## Data on crystals of three elements: volume per atom and density

The table below lists the volume per atom and density of 13 crystals of three elements, calculated with PBEsol in GPAW.

```
crystal,volume per atom (Å³),density (g/cm³)
CuAuSn2 (P3m1),20.38,10.144
TaCo6Ge6 (P6/mmm),12.58,9.852
PdPtTe4 (P2_1/c),23.66,9.499
HfRuSe4 (P4/mmm),20.11,8.195
GeBiTe2 (C2/m),28.89,7.713
YGaSn (P-62m),22.52,6.816
GeTeO4 (Cmmm),11.85,6.173
Zn5CdO6 (R3),12.41,5.967
Zn2SeO (P-4m2),16.39,5.718
SiGe9Sn2 (Cm),24.40,5.212
Si4GeC3 (P-4m2),12.43,3.692
MgZn2S3 (P3m1),20.28,3.429
K3FeF6 (Fm-3m),16.96,2.811
```

- Of all entries, CuAuSn2 has the highest density (10.144 g/cm³) and K3FeF6 the lowest (2.811 g/cm³).
- Sorting the entries by density gives no recognizable pattern in the volume per atom.
- All densities here follow from one relation: mean atomic mass over volume per atom, converted from u/Å³ to g/cm³ by a factor of 1.6605.